## Calculated maximum atomic spin moment and density of states near the Fermi level of point defects in crystals that contain manganese

For 19 point defects in crystals that contain manganese, the maximum atomic spin moment and density of states near the Fermi level were calculated in GPAW with PBEsol. The results are tabulated here.

| crystal | crystal structure | defect | max. spin moment of an atom (μB) | DOS within 0.4 eV of the Fermi level (states/eV per atom) |
|---|---|---|---|---|
| MnNiSb | half-Heusler | 25% Ge | 3.5 | 0.309 |
| MnAuSn | half-Heusler | 12.5% Zn | 3.8 | 0.320 |
| MnB2 | P6/mmm | Fe-doped, cell of 24 atoms | 2.1 | 0.324 |
| MnCo2Si | Heusler | Zn-doped, cell of 32 atoms | 2.8 | 0.402 |
| MnAlGe | P4/nmm | 25% Mg | 2.0 | 0.504 |
| Mn2ZnS4 | spinel | In-doped, cell of 28 atoms | 1.9 | 0.554 |
| Na2Mn2SbAs | P4mm | Ge-doped, cell of 24 atoms | 2.2 | 0.618 |
| LaMn2Si2 | I4/mmm | 10% Sb, −1.5% biaxial strain in the (001) plane | 1.8 | 0.649 |
| Mn2CdSi | P4/mmm | 25% In | 2.3 | 0.661 |
| TaMnSi | P-62m | As-doped, cell of 27 atoms | 0.7 | 0.713 |
| Mn2IrGe | F-43m | 25% Sb | 3.0 | 0.732 |
| Mn2As | P4/nmm | Mn vacancy (13-fold site), cell of 23 atoms | 2.9 | 0.751 |
| Mn3AlN | Pm-3m | 25% C | 1.0 | 0.771 |
| Mn4Si3Ge | R3 | 16.7% As | 1.2 | 0.793 |
| MnFe2Ni9 | P4/mmm | 11.1% Li | 3.1 | 0.816 |
| MnAl | CsCl type | Cd-doped, cell of 32 atoms | 1.9 | 0.889 |
| Mn3Ga | I4/mmm | Mn vacancy (site 1 of 2), cell of 31 atoms | 2.6 | 0.904 |
| Mn2P | P-62m | S-doped, cell of 27 atoms | 2.4 | 0.939 |
| Mn3Fe4 | R-3m | 25% Co | 2.0 | 1.230 |

- MnNiSb with 25% Ge sits at the bottom in density of states near the Fermi level with 0.309 states/eV per atom. Mn3Fe4 with 25% Co sits at the top with 1.230 states/eV per atom.
- No trend links the density of states near the Fermi level to the maximum atomic spin moment among the listed crystals.
- MnAuSn with 12.5% Zn (0.320 states/eV per atom) and Fe-doped MnB2 (0.324 states/eV per atom) match in density of states near the Fermi level. Their maximum atomic spin moment differs: 3.8 μB for MnAuSn with 12.5% Zn, 2.1 μB for Fe-doped MnB2.